## Calculated mean nearest-neighbour distance and surface energy of films that contain iron

The table gives the mean nearest-neighbour distance and surface energy calculated for 13 films that contain iron. The calculations were performed with MACE at the MACE-MPA-0 level.

<table>
<tr><th>crystal</th><th>crystal structure</th><th>film</th><th>mean nearest-neighbour distance (Å)</th><th>surface energy (J/m²)</th></tr>
<tr><td>Fe3Co(010)</td><td>Cmmm</td><td>4.0 Å</td><td>2.409</td><td>2.268</td></tr>
<tr><td>LaFeSi(100)</td><td>P4/nmm</td><td>10.1 Å</td><td>2.471</td><td>1.162</td></tr>
<tr><td>RbFe2As2(101)</td><td>I4/mmm</td><td>3.6 Å</td><td>2.590</td><td>0.820</td></tr>
<tr><td>FeCo(010)</td><td>Cmme</td><td>6.0 Å</td><td>2.437</td><td>2.321</td></tr>
<tr><td>Mn2FeSn(100)</td><td>Ama2</td><td>4.3 Å</td><td>2.566</td><td>1.183</td></tr>
<tr><td>FePd(11-20)</td><td>R-3m</td><td>4.0 Å</td><td>2.540</td><td>1.648</td></tr>
<tr><td>CsFe2As2(101)</td><td>I4/mmm</td><td>3.6 Å</td><td>2.608</td><td>0.745</td></tr>
<tr><td>Fe2Ni(0001)</td><td>CdI2 type</td><td>12.1 Å</td><td>2.396</td><td>2.571</td></tr>
<tr><td>LaMnFeGe2(100)</td><td>I-4m2</td><td>4.1 Å</td><td>2.545</td><td>1.288</td></tr>
<tr><td>Nb2CrFe(110)</td><td>P4/mmm</td><td>8.6 Å</td><td>2.596</td><td>2.104</td></tr>
<tr><td>MnFe2(001)</td><td>I4/mmm</td><td>15.9 Å</td><td>2.460</td><td>2.750</td></tr>
<tr><td>VFe(110)</td><td>CsCl type</td><td>6.0 Å</td><td>2.427</td><td>2.310</td></tr>
<tr><td>FeNi(10-10)</td><td>R-3m</td><td>5.8 Å</td><td>2.446</td><td>2.313</td></tr>
</table>

The largest mean nearest-neighbour distance in the table is found for CsFe2As2(101) (2.608 Å), and the smallest for Fe2Ni(0001) (2.396 Å). A tendency for the surface energy to be lower in crystals whose mean nearest-neighbour distance is larger can be seen in the table. This tendency does not hold for Nb2CrFe(110) and LaFeSi(100). Although Nb2CrFe(110) has the larger mean nearest-neighbour distance of the two (2.596 Å against 2.471 Å), its surface energy, 2.104 J/m², is higher than that of LaFeSi(100), 1.162 J/m². Nearly the same mean nearest-neighbour distance is calculated for RbFe2As2(101) (2.590 Å) and Nb2CrFe(110) (2.596 Å), while the values of the surface energy, 0.820 J/m² and 2.104 J/m², are clearly different.